Crystals that contain nitrogen compared by minimum direct gaps

We calculate the minimum direct gaps of 16 crystals that contain nitrogen with HSE03 in VASP and collect the values in the table below. We take the crystal structures from an earlier relaxation with PBEsol. The mean atomic mass is not a result of the calculations but follows from the formula.

```
crystal     structure  mean atomic mass (u)  minimum direct gap (eV)
Si3N4           Fd-3m                    20                    4.519
MgSiN2         Pna2_1                    20                    5.707
ScBN2             R3m                    21                    3.656
ScAlN2          P-4m2                    25                    3.990
Li4YNbN4         P2/m                    27                    1.722
Ti2N2O         Cmc2_1                    28                    3.085
ScAlGaN3         I4mm                    31                    1.737
Li4LaNbN4        P2/m                    32                    1.605
ScAlGa2N4       P-4m2                    33                    3.631
YSc2N3           Immm                    37                    1.326
La2Si3N4O3    P-42_1m                    39                    4.491
YSc2InN4       I4/mmm                    44                    1.540
CdN2           Pna2_1                    47                    1.674
Ga2InN3          Immm                    49                    1.567
YN          rock salt                    51                    1.316
InN          wurtzite                    64                    0.536
```

Of all entries, MgSiN2 reaches the largest minimum direct gap (5.707 eV), while InN stays at the smallest (0.536 eV). The table shows a tendency for the mean atomic mass to decrease as the minimum direct gap increases.

Compare La2Si3N4O3 with Li4YNbN4: La2Si3N4O3 has the larger minimum direct gap (4.491 eV versus 1.722 eV) but the higher mean atomic mass (39 u versus 27 u). CdN2 and YSc2N3 also break the tendency: CdN2 has the larger minimum direct gap (1.674 eV against 1.326 eV), yet its mean atomic mass is higher than that of YSc2N3 (47 u against 37 u). Averaged over the 3 crystals that contain silicon, the minimum direct gap is 4.906 eV. The remaining crystals average 2.107 eV. Si3N4 and La2Si3N4O3 match closely in minimum direct gap, 4.519 eV against 4.491 eV, but not in mean atomic mass, 20 u against 39 u.